Here we look at 13 crystals of three elements. Their band gaps, given in the table, come from calculations with HSE06@PBE carried out in GPAW. The calculations were done on structures relaxed beforehand with a separate method, r2SCAN. The mean atomic mass is fixed by the formula, so it is not among the calculated results.

| crystal | structure | mean atomic mass (u) | band gap (eV) |
|---|---|---|---|
| NaAuTe4 | P2/c | 121.73 | 0.94 |
| InAlSb2 | R3m | 96.33 | 0.97 |
| Ag3PO3 | R3c | 57.51 | 1.95 |
| Mg3Se2S | I-4m2 | 43.82 | 3.73 |
| K2TeI6 | Fm-3m | 107.47 | 1.82 |
| Au2PbO4 | I4_1/a | 95.02 | 1.66 |
| YNbO4 | P2/c | 40.97 | 5.42 |
| YAlN2 | P3m1 | 35.98 | 2.84 |
| Ga4AsP3 | Pm | 55.84 | 1.91 |
| NaReO4 | I4_1/a | 45.53 | 5.18 |
| NaBiF4 | R-3m | 51.33 | 6.00 |
| YAlF6 | P4/mmm | 28.73 | 8.70 |
| Zn3MoN4 | P2_1 | 43.51 | 1.71 |

There is a general tendency for the mean atomic mass to be lower in crystals whose band gap is larger, even if not every pair follows it. One exception is NaBiF4 compared with YAlN2. Its band gap of 6.00 eV exceeds the 2.84 eV of YAlN2, while its mean atomic mass of 51.33 u is higher than the 35.98 u of YAlN2.

Once more the tendency fails for Ag3PO3 and Zn3MoN4. Of the two, Ag3PO3 shows the larger band gap, 1.95 eV against 1.71 eV, but Ag3PO3's mean atomic mass of 57.51 u is higher than the value of 43.51 u obtained for Zn3MoN4. The band gap ranges from 0.94 eV for NaAuTe4 up to 8.70 eV for YAlF6.